## Table of effective electron mass and effective hole mass for crystals that contain silicon

This table holds calculated effective electron mass and effective hole mass for 11 crystals that contain silicon. I ran the calculations in CP2K at the PBE+D3(BJ) level. I did not calculate the mean atomic mass. It follows directly from the formula of each crystal.

\begin{tabular}{lrrrr}
\hline
crystal & structure & electron mass (mₑ) & hole mass (mₑ) & mean atomic mass (u) \\
\hline
CdCu2SiSe4 & I-4 & 0.061 & 0.2 & 72.9 \\
Si2SnC & Pmn2\_1 & 0.318 & 0.2 & 46.7 \\
Zn4SiGeSn2N8 & P1 & 0.158 & 0.5 & 44.5 \\
SiSn3O8 & Cmmm & 0.177 & 1.7 & 42.7 \\
Zn2SiSnN4 & Pc & 0.205 & 0.9 & 41.7 \\
Si4GeSnC2 & Pm & 0.328 & 0.3 & 41.0 \\
SiGeSn2O8 & Pm & 0.206 & 1.8 & 38.8 \\
SiGeSn2O8 & Cmm2 & 0.200 & 1.6 & 38.8 \\
SnSiO4 & P2 & 0.451 & 6.5 & 35.1 \\
Si5SnC6 & P31m & 0.376 & 0.7 & 27.6 \\
SiO2 & rutile & 0.475 & 1.3 & 20.0 \\
\hline
\end{tabular}

The effective electron mass ranges from 0.061 mₑ for CdCu2SiSe4 to 0.475 mₑ for SiO2. As a rule, the effective electron mass falls as the mean atomic mass rises in this table, though not in every case. I note Si2SnC and SiGeSn2O8 (Cmm2) as one departure from the rule. The mean atomic mass of Si2SnC (46.7 u) is higher than that of SiGeSn2O8 (Cmm2) (38.8 u), and still its effective electron mass, 0.318 mₑ, is larger than 0.200 mₑ.